### Computed band gap and electron affinity, films that contain phosphorus

This table collects band gap and electron affinity for 19 films that contain phosphorus, all obtained from PBEsol calculations in GPAW. Structures: relaxed in advance with PBE, not with the method used for these values.

```json
[
  {"crystal": "SrMgCdP2(0001)", "crystal structure": "–", "film": "15 Å, Mg at the surface", "band gap (eV)": 1.0, "electron affinity (eV)": 2.847},
  {"crystal": "AlBPN(11-20)", "crystal structure": "P3m1", "film": "6.3 Å", "band gap (eV)": 1.9, "electron affinity (eV)": 3.415},
  {"crystal": "AlGa4P5(100)", "crystal structure": "I-4", "film": "17.4 Å", "band gap (eV)": 1.1, "electron affinity (eV)": 3.543},
  {"crystal": "GaInSbP(11-20)", "crystal structure": "R3m", "film": "4.3 Å", "band gap (eV)": 1.6, "electron affinity (eV)": 3.571},
  {"crystal": "AlGaIn2P4(11-20)", "crystal structure": "P3m1", "film": "8.1 Å", "band gap (eV)": 1.8, "electron affinity (eV)": 3.738},
  {"crystal": "Ga3InP4(11-20)", "crystal structure": "P3m1", "film": "9.9 Å", "band gap (eV)": 1.5, "electron affinity (eV)": 3.852},
  {"crystal": "GaAlP2(11-20)", "crystal structure": "P3m1", "film": "7.8 Å", "band gap (eV)": 1.8, "electron affinity (eV)": 3.882},
  {"crystal": "Ga2BiP(11-20)", "crystal structure": "R3m", "film": "8.4 Å", "band gap (eV)": 0.7, "electron affinity (eV)": 3.888},
  {"crystal": "Ga3SbAsP(100)", "crystal structure": "Imm2", "film": "8.2 Å", "band gap (eV)": 0.7, "electron affinity (eV)": 3.954},
  {"crystal": "AlGa2InP4(010)", "crystal structure": "Cm", "film": "9.9 Å", "band gap (eV)": 1.5, "electron affinity (eV)": 4.009},
  {"crystal": "Al2GaInP4(010)", "crystal structure": "Cm", "film": "7.9 Å", "band gap (eV)": 1.4, "electron affinity (eV)": 4.112},
  {"crystal": "Al2GaAsP2(010)", "crystal structure": "Imm2", "film": "17.8 Å", "band gap (eV)": 0.9, "electron affinity (eV)": 4.394},
  {"crystal": "GaInP2(11-20)", "crystal structure": "P3m1", "film": "6.1 Å", "band gap (eV)": 1.1, "electron affinity (eV)": 4.477},
  {"crystal": "GaIn2SbP2(11-20)", "crystal structure": "P3m1", "film": "6.4 Å", "band gap (eV)": 0.5, "electron affinity (eV)": 4.484},
  {"crystal": "Ga2AsP(11-20)", "crystal structure": "P3m1", "film": "5.9 Å", "band gap (eV)": 0.9, "electron affinity (eV)": 4.492},
  {"crystal": "Ga2PN(11-20)", "crystal structure": "R3m", "film": "5.3 Å", "band gap (eV)": 0.6, "electron affinity (eV)": 4.604},
  {"crystal": "AlGa2P3(11-20)", "crystal structure": "P3m1", "film": "5.8 Å", "band gap (eV)": 0.5, "electron affinity (eV)": 5.090},
  {"crystal": "Al2AsP(010)", "crystal structure": "Cm", "film": "6.0 Å", "band gap (eV)": 0.3, "electron affinity (eV)": 5.161},
  {"crystal": "BP(110)", "crystal structure": "zinc blende", "film": "11.3 Å", "band gap (eV)": 0.2, "electron affinity (eV)": 5.406}
]
```

The electron affinity is largest for BP(110), at 5.406 eV, and smallest for SrMgCdP2(0001), at 2.847 eV. The electron affinity and the band gap tend to move in opposite directions. Where the electron affinity is larger, the band gap is mostly smaller. One exception is GaAlP2(11-20) against SrMgCdP2(0001): GaAlP2(11-20) has the larger electron affinity (3.882 eV against 2.847 eV), yet its band gap is larger (1.8 eV against 1.0 eV).